Listed here are 14 point defects in crystals that contain gallium with their distance to the site's neighbours and change in volume per atom. I obtained every value from PET-OMat-S calculations run in UPET 0.3.1.

| crystal | crystal structure | defect | mean distance to neighbours (Å) | change in volume (%) |
|---|---|---|---|---|
| Ga4In3As2P5 | Cm | 11.1% Sn | 2.60 | 0.22 |
| GaIn3N4 | Pm | 8.33% Pb | 2.23 | 1.24 |
| GaIn2P3 | P3m1 | Zn-doped, cell of 36 atoms | 2.46 | −0.16 |
| Ga3InP4 | R3m | Hg-doped, +3% biaxial strain in the (0001) plane, cell of 32 atoms | 2.55 | 0.61 |
| Ti2Ga2PtRh | P-6m2 | 25% Nb | 2.87 | 0.94 |
| Al4Ga3As2P5 | R3m | 25% Pb | 2.76 | 6.84 |
| MnGa2Se4 | I-4 | Al-doped, cell of 35 atoms | 2.45 | −0.56 |
| Ga2PN | P3m1 | Ge-doped, cell of 36 atoms | 1.94 | 0.20 |
| Ga2O3 | C2/m | 25% Sn | 2.06 | 10.00 |
| Ga3B4P7 | I-4m2 | 12.5% Sn | 2.47 | 6.09 |
| Al2GaInN4 | P-42m | 6.25% Zn | 2.07 | 0.62 |
| GaIn2As3 | I-4m2 | 25% Cd | 2.66 | −0.69 |
| Al5GaN6 | P3m1 | Ge-doped, cell of 48 atoms | 1.90 | −0.40 |
| GaAlSb2 | I-42d | B-doped, cell of 40 atoms | 2.37 | −2.30 |

Sorting by distance to the site's neighbours does not bring the change in volume per atom into any clear order. Although the distance to the site's neighbours of Al-doped MnGa2Se4 (2.45 Å) is close to that of Ga3B4P7 with 12.5% Sn (2.47 Å), their values of change in volume per atom, −0.56 % and 6.09 %, are well separated. The change in volume per atom ranges from −2.30 % for B-doped GaAlSb2 to 10.00 % for Ga2O3 with 25% Sn.